# Calculated formation energy and net spin moment per atom of crystals that contain nickel

The formation energy and net spin moment per atom of 9 crystals that contain nickel were calculated with PBEsol in GPAW 26.7.0, and the results are collected in the following table. The mean atomic mass is not a result of the calculations but follows directly from the chemical formula.

| crystal | formation energy (eV/atom) | net moment per atom (μB) | mean atomic mass (u) |
|---|---|---|---|
| BaNi2P2O8 (R-3) | −2.0168 | 0.00 | 34.2 |
| MnFeNi2 (Imm2) | 0.0013 | 0.00 | 57.0 |
| Co2NiSn2S2 (C2/m) | −0.4400 | 0.00 | 68.3 |
| V2Ni9W (R3m) | −0.1636 | 0.05 | 67.8 |
| Sr2NiTeO6 (I4/m) | −1.9269 | 0.20 | 45.8 |
| LuNi5 (P6/mmm) | −0.3196 | 0.23 | 78.1 |
| Mn2Cd3Ni (P4/mmm) | 0.2515 | 1.11 | 84.3 |
| Fe5Ni2 (C2/m) | 0.0642 | 1.84 | 56.7 |
| Mn5Co4Ni (P4/mmm) | 0.0421 | 2.05 | 56.9 |

A higher formation energy is, for most entries, accompanied by a larger net spin moment per atom. This does not apply to every pair. MnFeNi2 has a higher formation energy than Sr2NiTeO6 (0.0013 eV/atom and −1.9269 eV/atom) and nevertheless a smaller net spin moment per atom (0.00 μB and 0.20 μB).

Calculations such as these cannot establish that every crystal listed can be made. Some of them exist only on paper.